Using r2SCAN+rVV10 in VASP, we calculate the ionisation energy, minimum direct gap and electron affinity for each of 20 sheets that contain hafnium. The table shows the values. We relax the crystal structures with PBE+D3(BJ) before these calculations.

| crystal | form | ionisation energy (eV) | minimum direct gap (eV) | electron affinity (eV) |
|---|---|---|---|---|
| ZrHfSe4 | 2 layers | 5.815 | 0.62 | 5.197 |
| HfS2 | 5 layers | 6.549 | 2.18 | 5.239 |
| Zr2HfSe6 | 2 layers | 5.825 | 1.41 | 5.225 |
| ZrHfN2Cl2 | 2 layers | 6.839 | 2.60 | 4.563 |
| Hf2TeSe3 | 2 layers | 5.292 | 0.15 | 5.143 |
| Hf2SeS3 | 2 layers | 6.241 | 1.13 | 5.155 |
| HfSn2S6 | single layer | 7.148 | 1.52 | 5.795 |
| HfSe2 | 4 layers | 5.789 | 1.70 | 5.117 |
| ZrHf2S6 | 2 layers | 6.675 | 1.90 | 5.274 |
| HfNCl | single layer | 6.416 | 2.59 | 3.823 |
| ZrHf3Se8 | 2 layers | 5.814 | 0.67 | 5.144 |
| HfBrN | 3 layers | 6.415 | 2.75 | 4.243 |
| HfTiSe2S2 | single layer | 5.698 | 0.22 | 5.495 |
| ZrHfS4 | 2 layers | 6.675 | 1.35 | 5.323 |
| HfSn2Se6 | 2 layers | 6.159 | 1.13 | 5.613 |
| Hf3TeS5 | single layer | 5.139 | 0.36 | 4.968 |
| HfSn3Se8 | 3 layers | 6.303 | 0.62 | 5.775 |
| Hf2SnS6 | 2 layers | 6.863 | 1.87 | 5.531 |
| ZrHf4S10 | 2 layers | 6.667 | 1.45 | 5.259 |
| HfSeS | 3 layers | 6.027 | 1.82 | 5.135 |

HfBrN has the largest minimum direct gap in the table, 2.75 eV, and Hf2TeSe3 has the smallest minimum direct gap, 0.15 eV. Crystals with a larger minimum direct gap mostly have a higher ionisation energy as well. HfBrN and HfSn2S6 go against this tendency. The minimum direct gap of HfBrN is larger (2.75 eV against 1.52 eV), yet its ionisation energy is lower (6.415 eV against 7.148 eV).